# Table of minimum direct gaps for crystals that contain nitrogen

This page collects calculated minimum direct gaps for 10 crystals that contain nitrogen. The calculations used SCAN in VASP 6.6.1. Before these calculations, all structures had been relaxed with LDA. The mean atomic mass follows directly from each formula.

```
crystal      structure  mean atomic mass (u)  minimum direct gap (eV)
Al3BN4            P3m1                 18.47                    5.108
Si2Ge3SnN8          Pm                 36.06                    2.865
TaNO            P2_1/c                 70.32                    2.487
Al3InN4          Pm-3m                 31.47                    4.159
Si5GeN8             Pm                 23.22                    4.947
SiGeSnN4        P2_1/m                 39.35                    2.331
Y2AlGa2InN6         P1                 45.26                    2.837
Hf5GeN8             Pm                 76.94                    1.724
AlGaInN3          P2_1                 42.26                    2.236
GeSn5N8             Pm                 55.59                    0.734
```

The minimum direct gap ranges from 0.734 eV for GeSn5N8 to 5.108 eV for Al3BN4. On the whole, the mean atomic mass is lower in crystals whose minimum direct gap is larger. Compare TaNO (minimum direct gap 2.487 eV, mean atomic mass 70.32 u) with AlGaInN3 (minimum direct gap 2.236 eV, mean atomic mass 42.26 u). Here the crystal with the larger minimum direct gap has the higher mean atomic mass.